Results for crystals of space group R3: elastic constant C12, maximum zone-centre phonon frequency without LO shift and elastic constant C13

Below are the elastic constant C12, maximum zone-centre phonon frequency without LO shift and elastic constant C13 of 9 crystals of space group R3. All values come from PET-OMAD-S calculations run in UPET.

```
crystal    C12 (GPa)  max. phonon at Γ, no LO shift (cm⁻¹)  C13 (GPa)
SrHfC3N6        29.1                                2060.4         18
Li2ZrMoO6       46.3                                 850.0         63
Li2TiWO6        56.8                                 897.1         69
Si13C           57.8                                 671.1         50
SrGaSb          66.0                                 216.3         27
Zr6CN3         114.5                                 596.2         85
TaSi5C6        130.1                                 802.4        105
InAgAu4        132.4                                 152.2        117
Ni4Si3Ge       136.4                                 369.3        142
```

As a rule, the elastic constant C12 falls as the maximum zone-centre phonon frequency without LO shift rises, although individual crystals deviate. Compare TaSi5C6 and SrGaSb: the maximum zone-centre phonon frequency without LO shift is 802.4 cm⁻¹ for TaSi5C6 and 216.3 cm⁻¹ for SrGaSb, so TaSi5C6 has the higher maximum zone-centre phonon frequency without LO shift. Its elastic constant C12 is nevertheless higher, at 130.1 GPa against 66.0 GPa. SrHfC3N6 shows the highest maximum zone-centre phonon frequency without LO shift in the table (2060.4 cm⁻¹). The lowest maximum zone-centre phonon frequency without LO shift belongs to InAgAu4 (152.2 cm⁻¹). Splitting the table, the 4 crystals that contain carbon give a mean maximum zone-centre phonon frequency without LO shift of 1032.5 cm⁻¹ and the others a mean of 497.0 cm⁻¹.